**Outward shift of the neighbours, maximum shift of a host atom and defect formation energy computed for point defects in crystals that contain nitrogen**

We calculated the outward shift of the neighbours, maximum shift of a host atom and defect formation energy of 16 point defects in crystals that contain nitrogen with PBE, using the unnamed plane-wave code. The results are listed below.

```
crystal     crystal structure                                                                 defect  mean outward shift of neighbours (Å)  max. shift of a host atom (Å)  defect formation energy (eV)
NbN                    I4_1md                                            N vacancy, cell of 35 atoms                                  0.02                          0.028                         4.055
Ta6C2N                   P312                              C vacancy (site 2 of 2), cell of 26 atoms                                  0.01                          0.034                         2.349
HfWCN                    P3m1                                            C vacancy, cell of 35 atoms                                  0.03                          0.036                         2.288
ScAl3N4                 Pm-3m                             N vacancy (next to 6 Al), cell of 31 atoms                                  0.07                          0.066                         5.265
HfTi3CN3                  R3m                                           Hf vacancy, cell of 31 atoms                                  0.06                          0.101                         4.637
Sc4Al3InN8               C2/m                    N vacancy (next to 4 Al and 2 Sc), cell of 47 atoms                                  0.08                          0.102                         3.337
Ge2SiN4                    Cc                      Si-on-Ge antisite (site 2 of 2), cell of 28 atoms                                 -0.10                          0.104                        -2.293
Sc3AlN4                  C2/m                      Al-on-Sc antisite (site 2 of 2), cell of 32 atoms                                 -0.08                          0.123                         1.879
ScIn2N3                Cmc2_1                              N vacancy (site 1 of 3), cell of 23 atoms                                 -0.05                          0.135                         2.175
W2MoN3                   P3m1                              N vacancy (site 5 of 6), cell of 47 atoms                                 -0.11                          0.142                         1.264
ZrTiN2O                    Cc                              N vacancy (site 2 of 2), cell of 29 atoms                                  0.11                          0.143                         2.692
TaNbN2                   Amm2  Ta vacancy, +3% biaxial strain in the (11-20) plane, cell of 31 atoms                                  0.10                          0.147                         1.900
Y2Sc3AlN6                C2/m                             Sc vacancy (site 2 of 2), cell of 35 atoms                                  0.15                          0.237                         8.871
SiGe3Sn2N8               R-3m              N vacancy (next to 2 Ge, 1 Si and 1 Sn), cell of 27 atoms                                  0.02                          0.238                         1.496
In5As4N                   R3m                             As vacancy (site 4 of 4), cell of 29 atoms                                 -0.20                          0.417                         1.906
AlIn3P3N                 Amm2                     In vacancy (next to 2 N and 2 P), cell of 31 atoms                                  0.22                          0.589                         4.026
```

Crystals with a larger outward shift of the neighbours mostly have a higher defect formation energy as well. The Ta vacancy in TaNbN2 and the N vacancy in NbN run counter to this tendency. The outward shift of the neighbours of the Ta vacancy in TaNbN2 (0.10 Å) exceeds that of the N vacancy in NbN (0.02 Å), whereas the defect formation energy of the Ta vacancy in TaNbN2 (1.900 eV) is lower than that of the N vacancy in NbN (4.055 eV). Likewise, the defect formation energy of the N vacancy in ZrTiN2O is lower than that of the Hf vacancy in HfTi3CN3 (2.692 eV against 4.637 eV), even though the N vacancy in ZrTiN2O has the larger outward shift of the neighbours, 0.11 Å against 0.06 Å. The 5 crystals that contain aluminium have a mean outward shift of the neighbours of 0.09 Å, the others a mean of -0.01 Å. The outward shift of the neighbours ranges from -0.20 Å for the As vacancy in In5As4N to 0.22 Å for the In vacancy in AlIn3P3N.

The defects carry no charge. Atoms removed or added are exchanged with the pure elements.